Each row is one of 11 crystals of three elements. The columns hold the formation energy, mean nearest-neighbour distance and density. We calculated them in SevenNet 0.13.0 with SevenNet-0.

| crystal | formation energy (eV/atom) | mean nearest-neighbour distance (Å) | density (g/cm³) |
|---|---|---|---|
| TaSiGe (I4mm) | -0.2126 | 2.75 | 9.810 |
| CuAg2Sn (Pmn2_1) | 0.0204 | 2.85 | 9.292 |
| HfSnO4 (R-3m) | -2.4764 | 2.19 | 8.913 |
| GaBi3O6 (R3) | -1.3374 | 2.14 | 8.809 |
| WMoSi4 (P4/mmm) | -0.4923 | 2.61 | 7.944 |
| CsTlF3 (cubic perovskite) | -2.1887 | 2.60 | 5.933 |
| ZrGeO4 (Cmmm) | -2.4322 | 1.96 | 5.484 |
| CaAgO2 (Cmme) | -1.5683 | 2.23 | 5.433 |
| Al5Ni4Cu (C2/m) | -0.5683 | 2.41 | 5.429 |
| BaLiF3 (cubic perovskite) | -3.4711 | 2.20 | 4.992 |
| MgSiSe3 (R-3) | -0.5685 | 2.49 | 4.411 |

CuAg2Sn has the highest formation energy in the table, at 0.0204 eV/atom. BaLiF3 has the lowest formation energy, at -3.4711 eV/atom. Crystals with a higher formation energy tend to have a larger mean nearest-neighbour distance as well. The tendency does not always hold. For GaBi3O6 the formation energy is -1.3374 eV/atom, for CsTlF3 it is -2.1887 eV/atom. The mean nearest-neighbour distance of GaBi3O6 is 2.14 Å, which is smaller than the 2.60 Å of CsTlF3. The mean formation energy is -0.4245 eV/atom for the 3 crystals that contain silicon. It is -1.7528 eV/atom for all the others.